Young's modulus and bulk modulus across crystals of space group Cm

I ran MACE-MPA-0 calculations in MACE 0.3.16 for 8 crystals of space group Cm, and the table collects the resulting Young's modulus and bulk modulus.

| crystal | Young's modulus (GPa) | bulk modulus (GPa) |
|---|---|---|
| Ge13C3 | 88.48 | 89 |
| Hf3Ta5C5 | 260.03 | 226 |
| Al2CoPd6 | 124.38 | 153 |
| AlGa4Sb2As3 | 72.79 | 55 |
| Al2GaInSe6 | 32.49 | 21 |
| Ta3Nb2N5 | 453.78 | 410 |
| Al4GaInN6 | 249.12 | 174 |
| YSc2In2N5 | 261.30 | 165 |

The Young's modulus and the bulk modulus broadly move together here. A higher Young's modulus usually means a higher bulk modulus, though not in every case. YSc2In2N5 goes against this. Its Young's modulus is higher than that of Hf3Ta5C5 (261.30 GPa against 260.03 GPa), yet its bulk modulus is lower (165 GPa against 226 GPa). The highest Young's modulus in the table belongs to Ta3Nb2N5 (453.78 GPa), and the lowest to Al2GaInSe6 (32.49 GPa). The 3 crystals that contain nitrogen have a mean Young's modulus of 321.40 GPa, while the rest average 115.63 GPa.